## Maximum atomic spin moment, gap between filled and empty levels and change in volume per atom of manganese-doped crystals

The table below lists maximum atomic spin moment, gap between filled and empty levels and change in volume per atom for 13 manganese-doped crystals, calculated with PBEsol in the unnamed code.

```
crystal    crystal structure                      defect  max. spin moment of an atom (μB)  gap between filled and empty levels (eV)  change in volume (%)
SnO2                P4_2/mnm  Mn-doped, cell of 24 atoms                             2.557                                     1.174                 -3.12
Ba2LaRuO6                P-1  Mn-doped, cell of 40 atoms                             2.518                                     0.000                 -1.12
SrTiO3                I4/mcm  Mn-doped, cell of 40 atoms                             2.416                                     1.478                 -1.12
ScFeBi2O6                 R3  Mn-doped, cell of 40 atoms                             3.679                                     0.039                 -0.21
MgSiN2                Pna2_1  Mn-doped, cell of 32 atoms                             3.949                                     1.970                  0.01
Mg2PN3                Cmc2_1  Mn-doped, cell of 48 atoms                             3.933                                     1.717                  0.08
GaN              zinc blende  Mn-doped, cell of 32 atoms                             3.172                                     0.000                  0.14
AlN              zinc blende  Mn-doped, cell of 54 atoms                             3.085                                     0.000                  0.29
MgZnCd2S4               P3m1  Mn-doped, cell of 32 atoms                             4.020                                     1.227                  0.36
ZnSe                wurtzite  Mn-doped, cell of 36 atoms                             4.185                                     1.065                  0.40
InGaZnO4                 R3m  Mn-doped, cell of 28 atoms                             3.986                                     0.000                  0.70
MgZnO2                    Cm  Mn-doped, cell of 24 atoms                             3.819                                     0.184                  0.77
MgGeO3                   R-3  Mn-doped, cell of 40 atoms                             4.146                                     1.276                  0.82
```

In general, the change in volume per atom is larger where the maximum atomic spin moment is larger. An exception is found in Mn-doped MgSiN2 and Mn-doped AlN: the maximum atomic spin moment of Mn-doped MgSiN2 is larger (3.949 μB against 3.085 μB), but its change in volume per atom of 0.01 % is smaller than the 0.29 % of Mn-doped AlN. The mean maximum atomic spin moment is 3.973 μB among the 5 crystals that contain magnesium and 3.200 μB among the remainder.